## Change in volume per atom, substitution energy and distance to the site's neighbours across point defects in crystals that contain sulfur

The rows hold 6 point defects in crystals that contain sulfur. Their change in volume per atom, substitution energy and distance to the site's neighbours are calculated values, obtained with SevenNet-0+D3(BJ) in SevenNet.

```
crystal,crystal structure,defect,change in volume (%),substitution energy (eV),mean distance to neighbours (Å)
HfSnSe2S2,P3m1,"F-doped, cell of 24 atoms",-3.555,-1.713,2.2942
MgIn4HgS8,F-43m,"Zn-doped, cell of 56 atoms",-1.143,-1.160,2.3530
ZrHf3Se5S3,Cm,"Cl-doped, cell of 24 atoms",-0.407,-0.800,2.6223
Sb4SeS5,Cm,"Sn-doped, cell of 30 atoms",0.115,-0.393,2.8502
Cd8Se3S5,P3m1,"I-doped, cell of 48 atoms",1.476,0.038,2.9650
Bi2Te2S,R-3m,"Sb-doped, cell of 35 atoms",-0.388,0.286,2.9844
```

Change in volume per atom and substitution energy go together, as a rule. A larger change in volume per atom mostly comes with a higher substitution energy. Sn-doped Sb4SeS5 and Sb-doped Bi2Te2S go against this. Sn-doped Sb4SeS5 has the larger change in volume per atom (0.115 % against -0.388 %) but the lower substitution energy (-0.393 eV against 0.286 eV). At the top for change in volume per atom stands I-doped Cd8Se3S5, with 1.476 %. At the bottom stands F-doped HfSnSe2S2, with -3.555 %.